Computed maximum atomic spin moment and formation energy across a set of crystals of space group Fm-3m

Using VASP 6.6.1, the maximum atomic spin moment and formation energy of the 10 crystals of space group Fm-3m collected in this table were computed with PBE+U.

| crystal | max. spin moment of an atom (μB) | formation energy (eV/atom) |
|---|---|---|
| Ba2NbNiO6 | 1.68 | -2.71 |
| Cs2TlNiF6 | 1.78 | -2.52 |
| LiTl2NiF6 | 1.84 | -2.30 |
| Ba2VWO6 | 2.54 | -2.83 |
| CsK2CrF6 | 2.92 | -3.02 |
| Rb2MnAgF6 | 4.23 | -2.62 |
| K2TlFeF6 | 4.40 | -2.70 |
| NaTl2FeF6 | 4.42 | -2.54 |
| Ca2GdBiO6 | 6.83 | -2.56 |
| Cs3GdCl6 | 6.85 | -2.51 |

The lowest formation energy is found for CsK2CrF6 (-3.02 eV/atom), the highest formation energy for LiTl2NiF6 (-2.30 eV/atom). For these entries, knowing the formation energy does not allow the maximum atomic spin moment to be judged in any clear way.

These calculations do not establish that all of the crystals can be made, and some of them exist only on paper.